# Computed density and lattice parameter a for a set of crystals with the rutile structure

Calculated values of the density and lattice parameter a are presented for 8 crystals with the rutile structure. The calculations were carried out with UPET at the PET-OMat-S level.

```
crystal	density (g/cm³)	a (Å)
BeF2	3.282	4.32
MnO2	4.929	4.46
CuF2	4.856	4.65
ZnF2	4.680	4.80
TeO2	5.979	5.08
FeCl2	3.319	5.96
HfS2	5.874	6.09
SnS2	4.153	6.20
```

Of the crystals considered, SnS2 has the largest lattice parameter a, at 6.20 Å, whereas BeF2 has the smallest, at 4.32 Å. Comparison of the lattice parameter a with the density reveals no consistent trend across these crystals.